Calculated with optB88-vdW in CP2K, the surface energy, minimum direct gap, ionisation energy and mean nearest-neighbour distance of 6 films with (001) faces are collected in the table below.

```
crystal	crystal structure	film	surface energy (J/m²)	minimum direct gap (eV)	ionisation energy (eV)	mean nearest-neighbour distance (Å)
TlBr(001)	rock salt	16.9 Å	0.20	2.363	5.5	3.29
CsI3(001)	Pnma	10.1 Å	0.21	1.577	6.1	3.20
PbSe(001)	rock salt	12.4 Å	0.33	1.121	4.7	2.92
KVSe2(001)	C2/c	7.8 Å	0.78	0.349	4.3	2.56
ZnWO4(001)	P2/c	9.9 Å	1.22	3.444	8.1	1.84
ZrTiO4(001)	P2_12_12	11.4 Å	2.58	2.469	4.8	1.96
```

Crystals with a larger minimum direct gap mostly have a higher ionisation energy as well, though not in every case. Compare ZrTiO4(001) with CsI3(001). The minimum direct gap of ZrTiO4(001) is larger (2.469 eV against 1.577 eV), yet its ionisation energy (4.8 eV) is lower than that of CsI3(001) (6.1 eV). The largest minimum direct gap in the table belongs to ZnWO4(001) (3.444 eV), the smallest to KVSe2(001) (0.349 eV).